Germanium-doped crystals: substitution energy, distance to the site's neighbours and change in volume per atom

This table lists substitution energy, distance to the site's neighbours and change in volume per atom for 12 germanium-doped crystals. All values were calculated with PBEsol in VASP 6.6.1.

```
crystal     crystal structure                      defect  substitution energy (eV)  mean distance to neighbours (Å)  change in volume (%)
AlGa5N6                  P3m1  Ge-doped, cell of 48 atoms                      5.58                            2.239                  3.35
Al3BAs4                  Amm2  Ge-doped, cell of 32 atoms                     -1.03                            2.578                  3.15
NaPN2                   I-42d  Ge-doped, cell of 32 atoms                      3.50                            1.828                  3.07
AlInCu2O4                R-3m  Ge-doped, cell of 32 atoms                      4.45                            2.091                  2.56
ZnO               zinc blende  Ge-doped, cell of 32 atoms                      1.26                            1.905                  1.50
AlGa2InS6                  R3  Ge-doped, cell of 30 atoms                      1.22                            2.539                  0.90
Al2Ni                  I4/mmm  Ge-doped, cell of 27 atoms                      0.72                            2.639                  0.63
NiPt3Si4                   Pm  Ge-doped, cell of 32 atoms                      0.54                            2.511                  0.55
AlNi                CsCl type  Ge-doped, cell of 32 atoms                      0.88                            2.460                  0.12
GaIn3As4                 Amm2  Ge-doped, cell of 32 atoms                      1.12                            2.601                  0.03
GaIn2SbAs2               P3m1  Ge-doped, cell of 24 atoms                      0.50                            2.527                 -0.62
AlIn3O6                    R3  Ge-doped, cell of 40 atoms                      1.22                            1.992                 -0.63
```

The substitution energy ranges from -1.03 eV for Ge-doped Al3BAs4 to 5.58 eV for Ge-doped AlGa5N6. Where the distance to the site's neighbours is larger, the substitution energy is usually lower.

Compare Ge-doped AlGa5N6 with Ge-doped ZnO. The distance to the site's neighbours of Ge-doped AlGa5N6, 2.239 Å, is larger than the 1.905 Å of Ge-doped ZnO. The substitution energy of Ge-doped AlGa5N6, 5.58 eV, is higher than the 1.26 eV of Ge-doped ZnO. This goes against the tendency. The mean substitution energy is 0.20 eV for the 3 crystals that contain arsenic. For the remaining crystals it is 2.15 eV.

Only neutral defects are included. The reservoir for exchanged atoms is the pure elements.